Point defects in crystals that contain nitrogen: calculated maximum atomic spin moment and gap between filled and empty levels

We calculate the maximum atomic spin moment and gap between filled and empty levels of 8 point defects in crystals that contain nitrogen with HSE06, using VASP 6.6.1, and collect the results in the table below. You start from structures that were already relaxed with PBEsol.

```json
[
  {"crystal": "Si3N4", "crystal structure": "P6_3/m", "defect": "N vacancy (site 1 of 2), cell of 27 atoms", "max. spin moment of an atom (μB)": 0.109, "gap between filled and empty levels (eV)": 0.0},
  {"crystal": "AlN", "crystal structure": "wurtzite", "defect": "12.5% Zn", "max. spin moment of an atom (μB)": 0.179, "gap between filled and empty levels (eV)": 0.0},
  {"crystal": "InAlN2", "crystal structure": "P3m1", "defect": "Si-doped, cell of 36 atoms", "max. spin moment of an atom (μB)": 0.199, "gap between filled and empty levels (eV)": 0.3},
  {"crystal": "ScInN2", "crystal structure": "P-3m1", "defect": "Sc vacancy (site 1 of 2), cell of 35 atoms", "max. spin moment of an atom (μB)": 0.267, "gap between filled and empty levels (eV)": 0.0},
  {"crystal": "GaAl3N4", "crystal structure": "P-43m", "defect": "25% C", "max. spin moment of an atom (μB)": 0.334, "gap between filled and empty levels (eV)": 0.0},
  {"crystal": "BN", "crystal structure": "wurtzite", "defect": "H interstitial, cell of 37 atoms", "max. spin moment of an atom (μB)": 0.359, "gap between filled and empty levels (eV)": 2.6},
  {"crystal": "Si2GeN4", "crystal structure": "Cc", "defect": "C-doped, cell of 28 atoms", "max. spin moment of an atom (μB)": 0.377, "gap between filled and empty levels (eV)": 2.4},
  {"crystal": "Si3Ge3N8", "crystal structure": "R3", "defect": "Ge vacancy, cell of 27 atoms", "max. spin moment of an atom (μB)": 0.578, "gap between filled and empty levels (eV)": 1.4}
]
```

Sort the table by maximum atomic spin moment, and the gap between filled and empty levels mostly increases along with it. GaAl3N4 with 25% C and Si-doped InAlN2 go against the tendency. The maximum atomic spin moment of GaAl3N4 with 25% C is larger (0.334 μB, compared with 0.199 μB), and still its gap between filled and empty levels is smaller: 0.0 eV compared with 0.3 eV.